Results for crystals that contain silver: elastic constant C33 and Fermi velocity

For 7 crystals that contain silver, the table lists elastic constant C33 and Fermi velocity. These are calculated values, obtained with PBE in the unnamed code.

| crystal | structure | C33 (GPa) | mean Fermi velocity (×10⁵ m/s) |
|---|---|---|---|
| ZnAgPt2 | P4/mmm | 188 | 9.1 |
| Ag2O | CdI2 type | 167 | 3.5 |
| Ti2CuAg | P4mm | 155 | 3.8 |
| NiAg | P4/mmm | 154 | 2.6 |
| AlCuAg | I4mm | 135 | 10.9 |
| Ag2Cl | CdI2 type | 127 | 8.4 |
| AgPtSn2 | P-3m1 | 122 | 8.4 |

The elastic constant C33 ranges from 122 GPa for AgPtSn2 up to 188 GPa for ZnAgPt2. There is no obvious link between the Fermi velocity and the elastic constant C33 here.